### Computed band gaps of selected crystals that contain tellurium

The band gaps of 11 crystals that contain tellurium were obtained from GLLB-SC calculations performed with GPAW 26.7.0 and are collected in the table. All structures had been relaxed previously, using PBEsol. The column for the mean atomic mass is given by the formula and does not depend on the calculations.

```
crystal	structure	band gap (eV)	mean atomic mass (u)
Cd6Te3SeS2	Cm	1.27	100
In2Te3	P6_1	1.49	122
LiBiTeSe	Pmn2_1	1.52	106
MgZnHgTe3	P3m1	0.93	112
Zn3Cd2HgTe6	P3m1	0.92	116
MgCd5TeSe5	Cm	1.52	92
Zn4Be2Te3Se3	Cm	2.39	75
Cd6Te3Se2S	P3m1	0.80	104
Cd4TeSeS2	I-42m	1.60	90
HgTe	P3_121	0.62	164
Zn4Be2TeSe3S2	Cm	2.50	59
```

A tendency is observed for the mean atomic mass to be lower where the band gap is larger. In2Te3 goes against this: its band gap is larger than that of Cd6Te3Se2S (1.49 eV against 0.80 eV), yet its mean atomic mass is higher (122 u against 104 u). For the 3 entries that contain mercury, the band gap averages 0.82 eV. The remaining entries average 1.64 eV. The band gap ranges from 0.62 eV for HgTe to 2.50 eV for Zn4Be2TeSe3S2.